The following table reports calculated lattice parameter b, lattice parameter c and density of states near the Fermi level for 8 crystals of space group Pmm2 that contain copper, obtained with vdW-DF-C09 in SIESTA.

```
crystal     b (Å)  c (Å)  DOS within 0.2 eV of the Fermi level (states/eV per atom)
Co2NiCu     4.065  4.262                                                      1.087
Nb3AlCuMo3  5.025  4.994                                                      1.091
TiAlCu6     5.085  4.502                                                      0.452
In2NiCuAg4  5.608  5.090                                                      0.392
In2CuAg4Pd  5.660  5.134                                                      0.316
Cu3Ag3Sn2   5.798  4.989                                                      0.272
In2CuAg4Au  5.831  5.132                                                      0.305
Cu3Au3Sn2   5.855  5.215                                                      0.274
```

A higher density of states near the Fermi level is, for most of the crystals, accompanied by a smaller lattice parameter b. Comparing Nb3AlCuMo3 and Co2NiCu shows a deviation from this behaviour, since Nb3AlCuMo3 combines a higher density of states near the Fermi level (1.091 states/eV per atom against 1.087 states/eV per atom) with a lattice parameter b that is larger (5.025 Å against 4.065 Å).